We calculated distance to the site's neighbours, change in volume per atom and maximum gap near the Fermi level for 10 point defects in crystals that contain lead. The method was PBEsol. The program was the unnamed code. The results are listed below.

| crystal | crystal structure | defect | mean distance to neighbours (Å) | change in volume (%) | max. gap near the Fermi level (eV) |
|---|---|---|---|---|---|
| PbSe | rock salt | Ru-doped, cell of 54 atoms | 2.56 | −2.1 | 0.23 |
| CdPb3Te4 | R-3m | Ag-doped, cell of 32 atoms | 2.98 | −1.0 | 0.24 |
| Pb2TeSe | P-1 | As-doped, cell of 32 atoms | 2.99 | −0.8 | 0.31 |
| Pb8Te3Se5 | P2/m | Al-doped, cell of 32 atoms | 2.79 | −1.9 | 0.33 |
| PbS | rock salt | Sc-doped, cell of 54 atoms | 2.65 | −1.1 | 0.39 |
| SnPb3O6 | R-3 | As-doped, cell of 40 atoms | 1.90 | −1.0 | 0.61 |
| CdPbSeS | R3m | Sb-doped, cell of 28 atoms | 2.64 | −0.6 | 0.91 |
| Ti3PbO8 | Cmmm | Sc-doped, cell of 48 atoms | 2.09 | −0.9 | 1.03 |
| Ti3PbO7 | P2_1/m | Ge-doped, cell of 44 atoms | 2.30 | −0.9 | 1.58 |
| TiSnPb2O6 | P4mm | Y-doped, cell of 40 atoms | 2.23 | 3.6 | 2.31 |

The maximum gap near the Fermi level ranges from 0.23 eV for Ru-doped PbSe to 2.31 eV for Y-doped TiSnPb2O6. A larger change in volume per atom tends to go with a larger maximum gap near the Fermi level. As-doped Pb2TeSe and As-doped SnPb3O6 run against this tendency. The change in volume per atom of As-doped Pb2TeSe is larger, at −0.8 % against −1.0 %. Yet its maximum gap near the Fermi level is smaller, at 0.31 eV against 0.61 eV. The 3 crystals that contain titanium have a mean maximum gap near the Fermi level of 1.64 eV. The others have a mean of 0.43 eV.